Crystals of space group Pa-3: Debye temperature, band gap, shear modulus and longitudinal speed of sound

Listed below are the Debye temperature, band gap, shear modulus and longitudinal speed of sound of 10 crystals of space group Pa-3. The numbers come from calculations with r2SCAN+D3(BJ) as the method and VASP 6.6.1 as the code.

| crystal | elastic Debye temperature (K) | band gap (eV) | shear modulus (GPa) | longitudinal speed of sound (km/s) |
|---|---|---|---|---|
| HfTe2 | 213.00 | 0.00 | 32 | 3.756 |
| TiTe2 | 262.18 | 0.00 | 35 | 4.124 |
| AlSb | 314.17 | 0.33 | 38 | 4.802 |
| TiSe2 | 325.68 | 0.00 | 40 | 5.189 |
| PtS2 | 328.49 | 0.00 | 54 | 5.109 |
| AlAs | 425.27 | 0.82 | 51 | 5.967 |
| RuSe2 | 457.60 | 0.48 | 107 | 6.031 |
| TiS2 | 463.14 | 0.00 | 46 | 7.097 |
| AlP | 595.22 | 1.55 | 59 | 8.088 |
| RuS2 | 627.09 | 0.90 | 136 | 7.714 |

In most pairs of crystals, the one with the higher shear modulus also has the larger band gap. The tendency does not hold for PtS2 compared with AlSb. With 54 GPa its shear modulus is higher than the 38 GPa of AlSb, while its band gap of 0.00 eV is smaller than 0.33 eV.